Maximum gap near the Fermi level, change in volume per atom and distance to the site's neighbours for a set of point defects in crystals that contain silicon

For 13 point defects in crystals that contain silicon we calculated the maximum gap near the Fermi level, change in volume per atom and distance to the site's neighbours with PBE, running the unnamed code, and the results are summarised below.

\begin{tabular}{lrrrrr}
\hline
crystal & crystal structure & defect & max. gap near the Fermi level (eV) & change in volume (\%) & mean distance to neighbours (Å) \\
\hline
MgZnSiGeO6 & R3 & Sb-doped, cell of 40 atoms & 2.113 & 6.24 & 2.303 \\
SiC & P6\_3mc & 3.12\% B & 1.097 & 0.70 & 1.958 \\
ScInSiGeO7 & P1 & P-doped, cell of 33 atoms & 0.875 & 4.88 & 2.245 \\
Si5GeN8 & Pm & S-doped, cell of 42 atoms & 3.166 & 2.77 & 2.142 \\
Si2N2O & Cmc2\_1 & C-doped, cell of 40 atoms & 3.470 & 1.09 & 1.817 \\
Si3Sn & P-4m2 & Ga-doped, +1.6\% biaxial strain in the (001) plane, cell of 32 atoms & 0.365 & 0.31 & 2.479 \\
HfSi5C6 & Pm & B-doped, cell of 24 atoms & 0.804 & 1.89 & 1.999 \\
Li4SiO4 & P-1 & F-doped, cell of 36 atoms & 4.363 & 2.85 & 1.786 \\
SiGe & wurtzite & As-doped, cell of 48 atoms & 0.228 & 0.15 & 2.464 \\
Y2Si2O7 & C2/m & 25\% Ga & 4.609 & 3.72 & 1.840 \\
Si2GeN4 & Imma & C-doped, cell of 28 atoms & 1.302 & 1.11 & 1.950 \\
In2SiGeO7 & Cm & Ga-doped, cell of 44 atoms & 2.287 & -1.95 & 2.049 \\
Si3SnO8 & P2/m & Sb-doped, cell of 48 atoms & 1.879 & 3.98 & 2.080 \\
\hline
\end{tabular}

At the top end, Y2Si2O7 with 25% Ga reaches a maximum gap near the Fermi level of 4.609 eV, and at the bottom end As-doped SiGe has 0.228 eV. The maximum gap near the Fermi level generally runs against the distance to the site's neighbours: where one is larger, the other is usually smaller.

Not every pair fits. Sb-doped MgZnSiGeO6 has a distance to the site's neighbours of 2.303 Å and B-doped HfSi5C6 one of 1.999 Å, yet the maximum gap near the Fermi level of Sb-doped MgZnSiGeO6 (2.113 eV) is larger than that of B-doped HfSi5C6 (0.804 eV). The 7 crystals that contain oxygen have a mean maximum gap near the Fermi level of 2.799 eV, against 1.160 eV for the rest.